Below are calculated volume per atom and density for 17 crystals that contain carbon. Method: PBE, program: VASP 6.6.1.

```
crystal              volume per atom (Å³)  density (g/cm³)
Ti2Ta4WC7 (Cm)                     10.845             11.9
YRe2SiC (Cmcm)                     15.712             10.6
TaVC2 (P-6)                        11.005              9.7
Ru4Ge3C (R3)                       13.932              9.4
TaNb4C5 (R-3m)                     11.256              9.0
Hf2Ti3C2N3 (Imm2)                  10.802              8.7
Nb2CN (P-6m2)                      11.227              7.8
TiNb3C2N2 (P3m1)                   11.041              7.1
NbC (P3m1)                         13.657              6.4
Ti3Mo3Si2C4 (P-3m1)                11.950              6.2
Ti2VCN2 (P3m1)                      9.443              5.5
Si3Ge2Sn3C4 (P3m1)                 16.748              5.2
NbSi3C4 (Cmmm)                      9.317              5.0
MoSi2C3 (P3m1)                     11.262              4.6
Al2Ga2C3 (R-3m)                    12.227              4.5
Si5GeSnC5 (P3m1)                   12.792              4.2
ZnAl2GeC (P3m1)                    17.243              3.9
```

Of all the crystals here, NbSi3C4 has the smallest volume per atom, 9.317 Å³, and ZnAl2GeC the largest, 17.243 Å³. Sorting by volume per atom tells little about density. The two look unrelated in this set.

Density is the mean atomic mass divided by the volume per atom. With mass in u and volume in Å³, multiplying by 1.6605 gives g/cm³. Ti2Ta4WC7 and TiNb3C2N2 have nearly the same volume per atom (10.845 Å³ and 11.041 Å³) but clearly different values of density: 11.9 g/cm³ and 7.1 g/cm³.